For 7 crystals of space group P6_3/mmc, the maximum zone-centre phonon frequency without LO shift and elastic constant C44 given in the table were obtained from SevenNet-0 calculations performed with SevenNet.

```json
[
  {"crystal": "Ti3Al3C5", "max. phonon at Γ, no LO shift (cm⁻¹)": 785, "C44 (GPa)": 119},
  {"crystal": "LaCuO2", "max. phonon at Γ, no LO shift (cm⁻¹)": 737, "C44 (GPa)": 11},
  {"crystal": "GaInS3", "max. phonon at Γ, no LO shift (cm⁻¹)": 304, "C44 (GPa)": 29},
  {"crystal": "Pd2Si", "max. phonon at Γ, no LO shift (cm⁻¹)": 264, "C44 (GPa)": 36},
  {"crystal": "LiTaTe2", "max. phonon at Γ, no LO shift (cm⁻¹)": 226, "C44 (GPa)": 19},
  {"crystal": "InAuPd", "max. phonon at Γ, no LO shift (cm⁻¹)": 149, "C44 (GPa)": 0},
  {"crystal": "BaTiTe3", "max. phonon at Γ, no LO shift (cm⁻¹)": 130, "C44 (GPa)": 2}
]
```

The highest elastic constant C44 in the table is found for Ti3Al3C5, at 119 GPa, and the lowest for InAuPd, at 0 GPa. The elastic constant C44 and the maximum zone-centre phonon frequency without LO shift tend to increase together, so that crystals whose elastic constant C44 is higher mostly show a higher maximum zone-centre phonon frequency without LO shift. Not all pairs follow the trend. For Pd2Si, the elastic constant C44 is higher than for LaCuO2 (36 GPa against 11 GPa), while the maximum zone-centre phonon frequency without LO shift of Pd2Si (264 cm⁻¹) is lower than that of LaCuO2 (737 cm⁻¹).